Computed degree of spin polarisation near the Fermi level and maximum atomic spin moment across crystals that contain germanium

Calculations with Quantum ESPRESSO at the PBE level have now been completed for 18 crystals that contain germanium, and the table gives their degree of spin polarisation near the Fermi level and maximum atomic spin moment. Unlike the other columns, the mean atomic mass comes from the formula and not from the calculations.

```
crystal	structure	mean atomic mass (u)	degree of spin polarisation (%)	max. spin moment of an atom (μB)
Mn2Al2GaGe	P4mm	51.0	5.64	2.0
Sc2V2SiGe	P4mm	48.8	6.04	0.2
V3GeS4O	P-6m2	41.1	69.92	1.8
TiCr2Ge6	C222	65.3	9.10	1.1
LaMnFeGe2	I-4m2	79.0	26.79	2.8
Fe2SiGe	P2_1	53.1	69.56	1.1
Co2NiGe	Heusler	62.3	57.13	1.2
Co2SiGe	Pmn2_1	54.6	25.57	0.4
Co5Si3Ge2	P4/mmm	52.4	25.49	0.7
Co2PdGe	Heusler	74.2	57.63	1.4
Co3RuSi3Ge	R3	54.3	51.68	0.3
MgCo4Ge	P-6m2	55.4	63.61	1.5
Mn3Ge	Cu3Au type	59.4	46.35	1.8
LaMn2Ge2	I4/mmm	78.8	34.60	2.2
Co2PdRuGe2	P-6m2	78.4	49.53	1.3
Ru2Ge3	I4/mmm	84.0	12.75	0.5
YMn2Ge2C	P4/mmm	59.3	21.95	0.6
ScFeGe	P-62m	57.8	45.38	2.2
```

Across these crystals, maximum atomic spin moment does not follow degree of spin polarisation near the Fermi level in any obvious way. For degree of spin polarisation near the Fermi level, the range runs from 5.64 % for Mn2Al2GaGe up to 69.92 % for V3GeS4O.